Computed minimum direct gap and electron affinity of selected films with (11-20) faces

The table below gives the minimum direct gap and electron affinity of 6 films with (11-20) faces, calculated with PBEsol in GPAW 26.7.0 with local orbitals. Structural relaxation was done beforehand, with r2SCAN.

```
crystal         crystal structure             film  minimum direct gap (eV)  electron affinity (eV)
Li2HCl(11-20)                R-3m           15.0 Å                     3.70                   1.508
Zn2BeS3(11-20)               P3m1            3.7 Å                     3.62                   2.785
SiGe(11-20)              wurtzite  5.9 Å, H-capped                     2.63                   2.715
Pb3Se2S(11-20)              P-3m1            4.3 Å                     1.71                   3.083
MgHgSe2(11-20)                R3m            6.4 Å                     1.42                   4.229
SrGaSiH(11-20)               P3m1            8.3 Å                     0.70                   3.443
```

In most cases, a crystal whose electron affinity is larger has a smaller minimum direct gap. For Zn2BeS3(11-20) and SiGe(11-20), the relation is reversed. The electron affinity of Zn2BeS3(11-20) is larger (2.785 eV against 2.715 eV), but its minimum direct gap is larger (3.62 eV against 2.63 eV).